# Calculated band gap, shear modulus and lattice parameter a of crystals with the zinc-blende structure that contain carbon

Each row of the table is one of 6 crystals with the zinc-blende structure that contain carbon. The columns give the band gap, shear modulus and lattice parameter a. All entries were obtained with PBE in GPAW.

| crystal | band gap (eV) | shear modulus (GPa) | a (Å) |
|---|---|---|---|
| GeC | 1.6 | 146.2 | 4.62 |
| SiC | 1.4 | 185.0 | 4.39 |
| ZrC | 0.5 | 36.9 | 5.08 |
| TiC | 0.5 | 38.7 | 4.73 |
| HfC | 0.3 | 30.8 | 5.06 |
| WC | 0.0 | 30.3 | 4.70 |

Sorted by shear modulus, the table starts with WC at 30.3 GPa. It ends with SiC at 185.0 GPa. In most pairs of crystals, the one with the larger band gap also has the higher shear modulus. GeC does not fit this pattern when set beside SiC. Its band gap is larger, 1.6 eV against 1.4 eV. Its shear modulus is lower, 146.2 GPa against 185.0 GPa.

The band gaps here come from PBE. They are usually smaller than measured band gaps.